## Films that contain oxygen: band gap, ionisation energy and electron affinity

Listed below are 15 films that contain oxygen together with their band gap, ionisation energy and electron affinity. The values come from PBEsol+D3(BJ) calculations performed in SIESTA. All calculations start from structures relaxed with PBE.

```
crystal           crystal structure    film  band gap (eV)  ionisation energy (eV)  electron affinity (eV)
GeSnO4(100)                  Pmn2_1   7.7 Å           0.19                     6.5                    6.30
Mg2ZnO3(010)                   Immm   8.5 Å           2.55                     4.9                    2.38
SiGeO4(010)                    Cmmm  12.4 Å           1.94                     7.9                    5.91
AlInHgO4(11-20)                 R3m   5.0 Å           1.64                     6.6                    4.97
LiAlO2(11-20)                  R-3m   7.1 Å           3.29                     5.7                    2.45
MgZn3O4(11-20)                 P3m1   4.9 Å           2.01                     5.8                    3.75
AlInCdO4(11-20)                 R3m   6.7 Å           1.18                     6.0                    4.84
Al2O3(0001)                    R-3c   6.6 Å           4.99                     7.0                    1.99
LaSO(110)                      Cmce   5.4 Å           2.15                     3.9                    1.72
SnSiO4(100)                 P-42_1m   4.5 Å           2.43                     7.9                    5.45
MgPbO2(100)                  P4/nmm   6.4 Å           2.10                     5.4                    3.31
GaInO3(100)                    C2/m  19.4 Å           1.39                     6.6                    5.23
MgBe3O4(010)                     Cm   5.7 Å           4.40                     6.2                    1.75
Zn3GeO4(11-20)                  R3m   5.1 Å           1.51                     5.7                    4.21
MgZn2CdO4(11-20)               P3m1   6.7 Å           1.52                     5.9                    4.34
```

The electron affinities and band gaps broadly run against each other: where the electron affinity is larger, the band gap is mostly smaller. The trend does not hold for SnSiO4(100) and Zn3GeO4(11-20). Although the electron affinity of SnSiO4(100) is larger (5.45 eV compared with 4.21 eV), its band gap of 2.43 eV is larger than the 1.51 eV of Zn3GeO4(11-20). Although their electron affinities are almost equal, at 1.72 eV and 1.75 eV, LaSO(110) and MgBe3O4(010) differ markedly in band gap: 2.15 eV against 4.40 eV.